The table gives calculated values for 10 crystals of space group P-3m1. It shows the Young's modulus, minimum direct gap and lattice parameter a. We used rev-vdW-DF2 in CP2K 2026.2 for all of them.

| crystal | Young's modulus (GPa) | minimum direct gap (eV) | a (Å) |
|---|---|---|---|
| Sc2AlN3 | 368.97 | 1.836 | 3.0929 |
| PtSnS4 | 67.89 | 1.287 | 3.6506 |
| HfSnS4 | 63.24 | 1.604 | 3.6748 |
| HfSeS | 63.31 | 0.953 | 3.6844 |
| HfSnSe4 | 50.34 | 0.948 | 3.8277 |
| SnSeS | 50.56 | 0.628 | 3.8287 |
| Cd2Bi2Se5 | 58.79 | 0.235 | 4.1618 |
| Sr2Bi2Se5 | 59.81 | 0.577 | 4.3284 |
| Ba2Bi2Se5 | 54.03 | 0.452 | 4.4518 |
| BaMg2Sb2 | 59.09 | 1.250 | 4.8424 |

Of all the crystals, Sc2AlN3 has the highest Young's modulus (368.97 GPa). HfSnSe4 has the lowest Young's modulus (50.34 GPa). In most cases, a higher Young's modulus goes with a larger minimum direct gap. There may be exceptions. Cd2Bi2Se5 and HfSnSe4 go against this trend. The Young's modulus of Cd2Bi2Se5 is higher (58.79 GPa against 50.34 GPa). But its minimum direct gap is smaller (0.235 eV against 0.948 eV).